Minimum direct gaps in a set of crystals that contain aluminium

Listed below are 7 crystals that contain aluminium together with their minimum direct gaps, as obtained from calculations with LDA in CP2K 2026.2. Structural relaxation had been performed separately, with HSE06, before the values reported here were computed. The mean atomic mass is obtained from the formula of each compound and is therefore not an outcome of the calculations.

```
crystal	structure	mean atomic mass (u)	minimum direct gap (eV)
ZnAlNO	Pca2_1	31	2.23
Al2B4Sb2As3P	Cm	50	0.63
Y3Sc2AlN6	C2/m	39	0.17
AlAgHg2S4	I-42m	83	0.36
GaAlSb2	I-42d	85	0.63
La2AlInO6	R-3	52	4.18
La2ScAlO6	C2/m	45	3.94
```

The largest minimum direct gap in the table belongs to La2AlInO6 (4.18 eV), whereas the smallest minimum direct gap is found for Y3Sc2AlN6 (0.17 eV). The mean atomic mass and the minimum direct gap do not appear to be related in any systematic way for these crystals. For the rest of the table the mean minimum direct gap is 0.45 eV, whereas for the 3 crystals that contain oxygen it is 3.45 eV.